### The maximum atomic spin moment, mean nearest-neighbour distance and band gap of crystals that contain magnesium

We collect here the maximum atomic spin moment, mean nearest-neighbour distance and band gap of 6 crystals that contain magnesium. PBEsol+U calculations in VASP provide every value.

```
crystal     structure  max. spin moment of an atom (μB)  mean nearest-neighbour distance (Å)  band gap (eV)
Mg2NiO3          Immm                               1.7                                 2.08            4.0
MgCoF4           Cmmm                               2.8                                 1.99            3.0
MgMnTeSe         Pmm2                               4.6                                 2.63            1.2
SrEuMg4Sb4       P2/m                               6.8                                 2.95            0.6
MgCr2Se4       spinel                               3.4                                 2.55            0.6
MgCr4CdSe8      F-43m                               3.4                                 2.56            0.4
```

The maximum atomic spin moment ranges from 1.7 μB for Mg2NiO3 to 6.8 μB for SrEuMg4Sb4. A larger mean nearest-neighbour distance usually goes with a larger maximum atomic spin moment, although the trend is not strict. Compare Mg2NiO3 with MgCoF4: the mean nearest-neighbour distance of Mg2NiO3, 2.08 Å, exceeds that of MgCoF4, 1.99 Å, yet the maximum atomic spin moment of Mg2NiO3, 1.7 μB, is smaller than the 2.8 μB of MgCoF4. Calculations like these do not establish that every crystal here can be made. Several exist only on paper.